**Cobalt-doped crystals: substitution energy and distance to the site's neighbours**

We calculated the substitution energy and distance to the site's neighbours of 16 cobalt-doped crystals. The method was SevenNet-0, and the program was SevenNet.

| crystal | crystal structure | defect | substitution energy (eV) | mean distance to neighbours (Å) |
|---|---|---|---|---|
| MnAl2FeRh4 | P4/mmm | Co-doped, cell of 32 atoms | 0.551 | 2.60 |
| NiSi2 | I4/mmm | Co-doped, −0.75% biaxial strain in the (001) plane, cell of 24 atoms | -0.422 | 2.31 |
| Si | Cmcm | Co-doped, cell of 60 atoms | 0.268 | 2.20 |
| Hf2Cu | I4/mmm | Co-doped, −0.8% biaxial strain in the (001) plane, cell of 27 atoms | -0.161 | 2.92 |
| Si2Ge | P-3m1 | Co-doped, −1.2% biaxial strain in the (0001) plane, cell of 54 atoms | 0.580 | 2.21 |
| InCuSe2 | I-42d | Co-doped, cell of 40 atoms | 1.384 | 2.41 |
| RuP2 | Pnnm | Co-doped, cell of 24 atoms | 0.130 | 2.26 |
| Lu2AgIrBi2 | R3m | Co-doped, cell of 24 atoms | 0.746 | 2.81 |
| MnFe2NiB2 | Fmm2 | Co-doped, cell of 36 atoms | -0.197 | 2.48 |
| FeAs2 | Pnnm | Co-doped, cell of 24 atoms | -0.121 | 2.39 |
| BaAl9Fe2 | P6/mmm | Co-doped, cell of 24 atoms | -0.385 | 2.47 |
| Au5Sn | R32 | Co-doped, cell of 24 atoms | 1.372 | 2.91 |
| In3Pd2 | P-3m1 | Co-doped, cell of 30 atoms | 1.407 | 2.88 |
| LaRu4P12 | Im-3 | Co-doped, cell of 34 atoms | 0.331 | 2.29 |
| CuBC4N4 | P-43m | Co-doped, cell of 40 atoms | -0.060 | 1.99 |
| RuB2 | Pmmn | Co-doped, cell of 48 atoms | 0.166 | 2.14 |

The substitution energy does not follow the distance to the site's neighbours in any clear way here. The distance to the site's neighbours is almost equal for Co-doped Hf2Cu (2.92 Å) and Co-doped Au5Sn (2.91 Å). The substitution energy is not: -0.161 eV for Co-doped Hf2Cu, 1.372 eV for Co-doped Au5Sn. Co-doped Hf2Cu has the largest distance to the site's neighbours in the table, 2.92 Å. Co-doped CuBC4N4 has the smallest, 1.99 Å. Of the crystals here, 3 contain boron. For them the mean distance to the site's neighbours is 2.20 Å, against 2.51 Å for the others.